**The maximum zone-centre phonon frequency without LO shift, minimum optical phonon frequency and density of crystals of space group Fm-3m**

For 11 crystals of space group Fm-3m, the following table gives the maximum zone-centre phonon frequency without LO shift, minimum optical phonon frequency and density. All values were calculated with MACE-MPA-0, using MACE 0.3.16.

| crystal | max. phonon at Γ, no LO shift (cm⁻¹) | min. optical phonon at Γ (cm⁻¹) | density (g/cm³) |
|---|---|---|---|
| La2ScBiO6 | 746 | -287.98 | 6.754 |
| NaNdZr2O6 | 849 | -276.14 | 5.176 |
| LiOsSn2O6 | 732 | -205.06 | 6.998 |
| YNbPb2O6 | 805 | -190.43 | 7.582 |
| FePb2BiO6 | 644 | -189.47 | 9.123 |
| FeSi3 | 299 | -69.60 | 4.750 |
| Na3Bi | 152 | 69.75 | 4.065 |
| La2MnGa6 | 196 | 73.11 | 6.823 |
| Li6MgCl8 | 383 | 96.40 | 2.073 |
| Ba2TaGaO6 | 743 | 124.42 | 7.608 |
| Fe3Rh | 223 | 187.48 | 8.758 |

Knowing the density of a crystal in this table tells us little about its maximum zone-centre phonon frequency without LO shift. With a density of 6.754 g/cm³, La2ScBiO6 is very close to La2MnGa6, at 6.823 g/cm³. The maximum zone-centre phonon frequency without LO shift is another matter: 746 cm⁻¹ for La2ScBiO6, 196 cm⁻¹ for La2MnGa6. Of all the crystals listed, FePb2BiO6 has the highest density (9.123 g/cm³) and Li6MgCl8 the lowest (2.073 g/cm³). The mean density is 7.207 g/cm³ for the 6 crystals that contain oxygen and 5.294 g/cm³ for the rest of the table.

By convention, imaginary phonon frequencies are printed here as negative numbers. Any such value tells us that the structure is not stable in this form.